Below are calculated values of Grüneisen parameter, elastic constant C13 and elastic constant C11 for 11 crystals of three elements. All calculations used PBEsol in Quantum ESPRESSO 7.5.

\begin{tabular}{lrrrr}
\hline
crystal & structure & Grüneisen parameter at 300 K & C13 (GPa) & C11 (GPa) \\
\hline
Zr2CN & P4/mmm & 1.70 & 108.9 & 491.9 \\
HfSiO4 & I4\_1/amd & 0.74 & 151.0 & 433.4 \\
InAlN2 & R3m & 0.82 & 89.2 & 278.0 \\
GaBAs2 & P-4m2 & 0.84 & 61.5 & 193.1 \\
Al3As2N & I-4m2 & 0.69 & 72.8 & 179.0 \\
La2SO2 & P-3m1 & 1.54 & 74.0 & 176.5 \\
Be2TeSe & I-42d & 0.83 & 47.2 & 114.8 \\
In2AsP & P-4m2 & 0.61 & 48.3 & 105.6 \\
Cd2SeS & P-4m2 & 0.45 & 50.4 & 84.1 \\
HgCdSe2 & R3m & 0.38 & 37.0 & 77.1 \\
Ba2SbCl & R-3m & 1.69 & 17.4 & 47.7 \\
\hline
\end{tabular}

The elastic constant C11 and the elastic constant C13 tend to rise together. Where the elastic constant C11 is higher, the elastic constant C13 is mostly higher. The tendency does not hold for GaBAs2 and La2SO2. Although GaBAs2 has the higher elastic constant C11, 193.1 GPa against 176.5 GPa, its elastic constant C13 of 61.5 GPa is lower than the 74.0 GPa of La2SO2. The extremes of elastic constant C11 are 491.9 GPa for Zr2CN and 47.7 GPa for Ba2SbCl.